# Calculated change in volume per atom and distance to the site's neighbours for point defects in crystals that contain silicon

The values of change in volume per atom and distance to the site's neighbours below were calculated, not measured. They cover 14 point defects in crystals that contain silicon and were obtained with PET-MAD-S 1.6 in UPET.

| crystal | crystal structure | defect | change in volume (%) | mean distance to neighbours (Å) |
|---|---|---|---|---|
| HfTiSi2 | P2_1/m | 25% Al | 3.180 | 2.683 |
| HfNbSi2O8 | I-4m2 | In-doped, cell of 36 atoms | 3.033 | 1.949 |
| NbSiC2 | P3m1 | As-doped, cell of 36 atoms | 2.694 | 2.424 |
| Si2GeC | Pmm2 | In-doped, cell of 32 atoms | 2.304 | 2.262 |
| Ni6Pt2Si7Ge | Pm | 8.33% Al | 2.064 | 2.586 |
| ZrHf2TiSi4 | Pm | 12.5% Y, +4.5% biaxial strain in the (001) plane | 1.077 | 2.836 |
| NbSi5Ge3C3 | P3m1 | 8.33% N | 0.963 | 2.103 |
| NiRuSi2 | P4/mmm | Ir-doped, cell of 32 atoms | 0.328 | 2.688 |
| HfTi3Si4 | Pm | 16.7% Nb | 0.153 | 2.655 |
| SiGe | Cc | 5.56% P | -0.138 | 2.404 |
| TiSiC2 | P3m1 | Al-doped, cell of 36 atoms | -0.564 | 1.978 |
| Ti3SiB2 | P6_3/mmc | 8.33% N | -1.211 | 2.147 |
| Si | diamond | 6.25% P | -1.265 | 2.364 |
| Li4Mg2SiSn | Cmm2 | As-doped, cell of 32 atoms | -1.760 | 3.059 |

- The largest change in volume per atom belongs to HfTiSi2 with 25% Al. The smallest belongs to As-doped Li4Mg2SiSn.
- No clear pattern links the distance to the site's neighbours to the change in volume per atom in this set.
- Consider HfTiSi2 with 25% Al and HfTi3Si4 with 16.7% Nb. Their distance to the site's neighbours is almost equal, at 2.683 Å and 2.655 Å. Their change in volume per atom is not, at 3.180 % and 0.153 %.
- For the 3 crystals that contain niobium, the mean change in volume per atom is 2.230 %. For the rest it is 0.379 %.